## Calculated ionisation energy and minimum direct gap of films with (100) faces

The table lists the ionisation energy and minimum direct gap of 10 films with (100) faces, calculated with PBE in VASP. Before these calculations, the structures were relaxed with PBEsol.

| crystal | crystal structure | film | ionisation energy (eV) | minimum direct gap (eV) |
|---|---|---|---|---|
| Mg3H2I2Cl2(100) | – | 7 Å, I at the surface | 5.634 | 2.5 |
| ZrO2(100) | P4_2/nmc | 5.4 Å | 4.704 | 2.6 |
| Al2O3(100) | C2/m | 11.5 Å | 6.915 | 4.5 |
| Cd3Te2Se(100) | Imm2 | 9.0 Å | 5.380 | 1.5 |
| MgGeN2(100) | Pna2_1 | 11.0 Å | 4.814 | 1.5 |
| Ga2O3(100) | C2/m | 6.0 Å | 7.040 | 2.3 |
| LiBeAs(100) | P4/nmm | 3.7 Å | 3.874 | 1.4 |
| TiSiO4(100) | Cmmm | 9.4 Å | 7.453 | 0.7 |
| ZrHfO4(100) | P2_1 | 15.1 Å | 7.232 | 3.5 |
| Al2GaAs3(100) | I-4m2 | 10.0 Å | 5.178 | 1.3 |

In this table the ionisation energy and the minimum direct gap show no clear relation.